# Crystals that contain indium and their Poisson's ratio, volume per atom and shear modulus

Each row is one of 6 crystals that contain indium, and the columns give its Poisson's ratio, volume per atom and shear modulus as calculated with MACE-MPA-0 using MACE 0.3.16.

```
crystal       structure  Poisson's ratio  volume per atom (Å³)  shear modulus (GPa)
AlIn2N3           P-3m1           0.2790                 11.49                  102
Ba4NbInO8          C2/m           0.2888                 17.28                   47
Ca2YInSe5        Cmc2_1           0.2922                 26.61                   18
ScAl2InCd2O8         Pm           0.3703                 12.41                   41
AlInCd2O5      P6_3/mmc           0.3794                 13.63                   34
Nb3InN4           Pm-3m           0.4070                 11.55                   58
```

Compare the volume per atom and shear modulus columns: a larger volume per atom tends to go with a lower shear modulus. ScAl2InCd2O8 and Ba4NbInO8 break the rule: Ba4NbInO8 has a larger volume per atom (17.28 Å³ against 12.41 Å³) and still a higher shear modulus (47 GPa against 41 GPa). With 11.49 Å³ and 11.55 Å³, AlIn2N3 and Nb3InN4 are close in volume per atom, yet their shear modulus is quite different, 102 GPa and 58 GPa. Ca2YInSe5 has the largest volume per atom, 26.61 Å³, and AlIn2N3 the smallest, 11.49 Å³. Take the 3 crystals that contain aluminium. Their mean volume per atom is 12.51 Å³, against 18.48 Å³ for the others.

Some of these crystals exist only on paper, and calculations like these do not show which of them can be made.